Calculations with PET-MAD-S 1.6 in UPET provided the elastic constant C33, maximum zone-centre phonon frequency without LO shift, elastic constant C11 and shear modulus of 11 crystals that contain gallium, which are summarized in the table below.

```json
[
  {"crystal": "Ga2InB2N5", "structure": "I-4m2", "C33 (GPa)": 440, "max. phonon at Γ, no LO shift (cm⁻¹)": 1010.7, "C11 (GPa)": 430.75, "shear modulus (GPa)": 125},
  {"crystal": "ScAlGa2N4", "structure": "P-42m", "C33 (GPa)": 243, "max. phonon at Γ, no LO shift (cm⁻¹)": 716.2, "C11 (GPa)": 248.87, "shear modulus (GPa)": 86},
  {"crystal": "GaBP2", "structure": "P3m1", "C33 (GPa)": 306, "max. phonon at Γ, no LO shift (cm⁻¹)": 713.9, "C11 (GPa)": 212.88, "shear modulus (GPa)": 81},
  {"crystal": "Y2GaInN4", "structure": "P4/mmm", "C33 (GPa)": 294, "max. phonon at Γ, no LO shift (cm⁻¹)": 696.7, "C11 (GPa)": 333.03, "shear modulus (GPa)": 111},
  {"crystal": "GaHgO2", "structure": "P6_3/mmc", "C33 (GPa)": 324, "max. phonon at Γ, no LO shift (cm⁻¹)": 593.3, "C11 (GPa)": 240.33, "shear modulus (GPa)": 38},
  {"crystal": "GaInSbN", "structure": "R3m", "C33 (GPa)": 137, "max. phonon at Γ, no LO shift (cm⁻¹)": 558.6, "C11 (GPa)": 108.46, "shear modulus (GPa)": 26},
  {"crystal": "Ga2SbAsN2", "structure": "P3m1", "C33 (GPa)": 138, "max. phonon at Γ, no LO shift (cm⁻¹)": 547.0, "C11 (GPa)": 122.92, "shear modulus (GPa)": 25},
  {"crystal": "Ga3In2BSb6", "structure": "P3m1", "C33 (GPa)": 107, "max. phonon at Γ, no LO shift (cm⁻¹)": 533.7, "C11 (GPa)": 83.13, "shear modulus (GPa)": 26},
  {"crystal": "GaBBi2", "structure": "P3m1", "C33 (GPa)": 120, "max. phonon at Γ, no LO shift (cm⁻¹)": 477.0, "C11 (GPa)": 85.19, "shear modulus (GPa)": 30},
  {"crystal": "GaIn2Sb3", "structure": "I-4m2", "C33 (GPa)": 66, "max. phonon at Γ, no LO shift (cm⁻¹)": 202.6, "C11 (GPa)": 79.66, "shear modulus (GPa)": 24},
  {"crystal": "Ca2Ga3Pb3", "structure": "P-4m2", "C33 (GPa)": 62, "max. phonon at Γ, no LO shift (cm⁻¹)": 185.3, "C11 (GPa)": 47.04, "shear modulus (GPa)": 10}
]
```

The highest maximum zone-centre phonon frequency without LO shift in the table belongs to Ga2InB2N5, at 1010.7 cm⁻¹, and the lowest to Ca2Ga3Pb3, at 185.3 cm⁻¹. There is a general tendency for the maximum zone-centre phonon frequency without LO shift to be higher in crystals whose elastic constant C11 is higher. Not every pair follows the rule. For Y2GaInN4 the elastic constant C11 is 333.03 GPa and for ScAlGa2N4 it is 248.87 GPa, yet the maximum zone-centre phonon frequency without LO shift of Y2GaInN4 (696.7 cm⁻¹) is lower than that of ScAlGa2N4 (716.2 cm⁻¹). Averaged over the 5 crystals that contain nitrogen, the maximum zone-centre phonon frequency without LO shift is 705.8 cm⁻¹. For the remaining crystals the average is 451.0 cm⁻¹.